## Table of volumes per atom for crystals that contain tin

None of the numbers below were measured. The volumes per atom of these 14 crystals that contain tin were calculated with PBE in the unnamed code. The mean atomic mass is not a calculated result. It follows directly from each crystal's formula.

| crystal | mean atomic mass (u) | volume per atom (Å³) |
|---|---|---|
| SnTe2 (fluorite) | 124.64 | 34.4 |
| RbSn2 (cubic Laves) | 107.63 | 33.9 |
| SnTe3 (Fm-3m) | 125.38 | 28.8 |
| Ge3SnTe4 (P4/mmm) | 105.88 | 28.7 |
| Sn3S (Cu3Au type) | 97.05 | 25.6 |
| Si3Sn4 (R-3m) | 79.87 | 25.2 |
| Cd2Sn (R-3m) | 114.51 | 25.1 |
| CuSn2 (I4/mmm) | 100.32 | 22.2 |
| Ge5Sn (Pmmm) | 80.31 | 21.2 |
| Pt2SnP (P6_3/mmc) | 134.96 | 18.4 |
| Sn2F3 (R-3c) | 58.88 | 18.1 |
| Si6Sn (P6/m) | 41.03 | 17.4 |
| Tl2Sn2H5 (P6/mmm) | 72.36 | 16.8 |
| CdSn2O3 (P6/mmm) | 66.30 | 16.4 |

SnTe2 has the largest volume per atom in the table, at 34.4 Å³, and CdSn2O3 the smallest, at 16.4 Å³. A larger volume per atom mostly comes with a higher mean atomic mass. Ge3SnTe4 and Pt2SnP go against this trend. Ge3SnTe4 has the larger volume per atom (28.7 Å³ against 18.4 Å³), yet its mean atomic mass is lower, at 105.88 u against 134.96 u.